For 11 crystals with the wurtzite structure, the band gaps were calculated with r2SCAN+D3(BJ) using VASP. The results are given below. The geometries used here had been relaxed with PBEsol. No calculation is involved in the mean atomic mass, which is determined by the formula.

| crystal | band gap (eV) | mean atomic mass (u) |
|---|---|---|
| ZnTe | 2.0 | 96.5 |
| CdSe | 1.1 | 95.7 |
| InAs | 0.2 | 94.9 |
| GaAs | 1.0 | 72.3 |
| InSi | 0.0 | 71.5 |
| CdO | 0.2 | 64.2 |
| MgSe | 3.3 | 51.6 |
| AlAs | 2.1 | 51.0 |
| ZnS | 2.9 | 48.7 |
| AlN | 4.8 | 20.5 |
| MgO | 4.2 | 20.2 |

The band gap ranges from 0.0 eV for InSi to 4.8 eV for AlN. Where the band gap is larger, the mean atomic mass is usually lower.

The tendency does not hold for ZnTe and InSi. Although ZnTe has the larger band gap, 2.0 eV compared with 0.0 eV, its mean atomic mass of 96.5 u is higher than the 71.5 u of InSi. Moving down the group in the series AlAs 2.1 eV, GaAs 1.0 eV, InAs 0.2 eV, the band gap drops at each step.